The table below gives the Young's modulus and elastic constant C44 of 18 crystals of three elements, all calculated with PET-OMat-S in UPET.

| crystal | structure | Young's modulus (GPa) | C44 (GPa) |
|---|---|---|---|
| Sr4GeBr4 | P-43m | 11.39 | 3.05 |
| Fe6CuSn4 | R-3m | 57.01 | 11.08 |
| SiGe2Pb | P-4m2 | 62.57 | 32.64 |
| Ir3Ru2Si10 | I4/mmm | 113.17 | 35.41 |
| Al2Cu3Ru3 | R-3m | 122.01 | 39.93 |
| Zn2Al3Ni5 | P4/mmm | 138.33 | 112.01 |
| ErNbMo4 | F-43m | 141.51 | 56.64 |
| BaPbO3 | cubic perovskite | 154.59 | 54.50 |
| MnNi3Pt4 | P4mm | 198.30 | 95.67 |
| NbAl10W | P312 | 213.83 | 106.25 |
| Nb2SnC | P6_3/mmc | 213.90 | 95.47 |
| FeCo8Ni | P3m1 | 215.05 | 74.24 |
| Co2Ni9Pt | P-3m1 | 239.50 | 78.50 |
| TiGe3C4 | P3m1 | 241.21 | 66.38 |
| Al3RhIr2 | P4/mmm | 263.50 | 119.85 |
| Nb4CN3 | Pm-3m | 297.88 | 69.87 |
| W2MoO9 | P-3m1 | 326.86 | 193.15 |
| Ta5MoN6 | P-6m2 | 512.48 | 174.11 |

In most cases a higher Young's modulus goes with a higher elastic constant C44, although there are exceptions. The trend breaks down for TiGe3C4 and Zn2Al3Ni5. Although TiGe3C4 has the higher Young's modulus of the two (241.21 GPa and 138.33 GPa), its elastic constant C44 is lower than that of Zn2Al3Ni5 (66.38 GPa and 112.01 GPa). Nb4CN3 is another exception: its Young's modulus is higher than that of NbAl10W (297.88 GPa against 213.83 GPa), yet its elastic constant C44 is lower (69.87 GPa against 106.25 GPa). Of all the crystals here, Ta5MoN6 has the highest Young's modulus (512.48 GPa) and Sr4GeBr4 the lowest (11.39 GPa). Split the table into the 3 crystals that contain molybdenum and the rest, and the mean Young's modulus is 326.95 GPa in the first group and 169.48 GPa in the second.